The following table gives densities for 17 crystals of space group P6/mmm. The values were obtained with PBE, as implemented in VASP. Mean atomic masses are obtained from the chemical formula, not from the calculations.

| crystal | mean atomic mass (u) | density (g/cm³) |
|---|---|---|
| BeB | 10 | 1.9 |
| Be6S | 12 | 1.7 |
| BO | 13 | 3.1 |
| MgB2 | 15 | 2.6 |
| MoH4 | 20 | 4.6 |
| Mg7Se | 31 | 1.2 |
| WB5 | 40 | 9.0 |
| Ti6C | 43 | 3.9 |
| RbZr2Si3 | 59 | 2.6 |
| RbGe5 | 75 | 4.8 |
| Sc2Ga3In2 | 76 | 2.9 |
| RbBr | 83 | 2.9 |
| OsO | 103 | 13.8 |
| TiTe3 | 108 | 5.7 |
| BiSb4O | 119 | 8.0 |
| Ru2Pb | 136 | 12.8 |
| CaHf4 | 151 | 8.0 |

In this set, Mg7Se has the lowest density, 1.2 g/cm³, and OsO the highest, 13.8 g/cm³. Crystals with a higher density mostly have a higher mean atomic mass as well. WB5 does not follow this tendency: its density is higher than that of RbBr (9.0 g/cm³ compared with 2.9 g/cm³), yet its mean atomic mass is lower (40 u compared with 83 u). The lower density of RbBr comes from its volume per atom of 47.4 Å³, compared with 7.3 Å³ for WB5. This outweighs its heavier atoms. Of the crystals in the table, 3 contain oxygen. Their mean density is 8.3 g/cm³, while the others average 4.6 g/cm³.